Computed band gap, ionisation energy and surface energy of films that contain oxygen

Listed are 8 films that contain oxygen with their band gap, ionisation energy and surface energy, all calculated with PBEsol as implemented in Quantum ESPRESSO.

| crystal | crystal structure | film | band gap (eV) | ionisation energy (eV) | surface energy (J/m²) |
|---|---|---|---|---|---|
| ZrO2(010) | P2_1/c | 10.4 Å | 2.1 | 3.60 | 2.5 |
| NiWO4(001) | P2/c | 7.4 Å | 0.3 | 6.26 | 1.4 |
| Ba2TaBiO6(010) | C2/m | 9.0 Å | 0.9 | 4.44 | 0.9 |
| YCrO3(100) | Pnma | 11.0 Å | 0.4 | 3.91 | 1.6 |
| HfTiO4(010) | Pc | 10.5 Å | 3.2 | 7.92 | 0.8 |
| LaCO(010) | C2/m | 5.9 Å | 2.7 | 4.27 | 0.9 |
| Y2O3(100) | C2/m | 4.5 Å | 3.1 | 5.09 | 1.3 |
| LiBO2(010) | P2_1/c | 10.9 Å | 5.3 | 6.44 | 0.6 |

As a rule, though not strictly, the surface energy falls as the band gap rises in this table. ZrO2(010) and NiWO4(001) go against this tendency: ZrO2(010) has the larger band gap (2.1 eV against 0.3 eV), yet its surface energy is higher (2.5 J/m² against 1.4 J/m²). The band gap ranges from 0.3 eV for NiWO4(001) to 5.3 eV for LiBO2(010).